# Listing of volume per atom, lattice parameter c and formation energy for crystals of space group Amm2 that contain arsenic

Runs with PBE+D3(BJ) in CP2K give the volume per atom, lattice parameter c and formation energy of 10 crystals of space group Amm2 that contain arsenic shown below.

```
crystal      volume per atom (Å³)   c (Å)  formation energy (eV/atom)
B4Sb3As                    16.968  10.282                        0.34
Ga3InAs2N2                 17.988  10.638                       −0.05
In4AsP3                    26.518  11.919                       −0.19
Al4Sb3As                   27.619  12.090                       −0.16
Ga4Sb3As                   27.658  12.098                       −0.15
Ga3InSb2As2                27.550  12.107                       −0.15
Ga3InSb3As                 29.117  12.314                       −0.13
Ga2In2Sb3As                30.565  12.550                       −0.09
In4Sb3As                   33.745  12.925                       −0.08
SrCa3Zn2As4                28.245  15.417                       −0.77
```

A larger lattice parameter c mostly goes with a larger volume per atom. Exceptions exist, among them SrCa3Zn2As4 and Ga2In2Sb3As. The lattice parameter c of SrCa3Zn2As4 is larger (15.417 Å versus 12.550 Å), while its volume per atom is smaller (28.245 Å³ versus 30.565 Å³).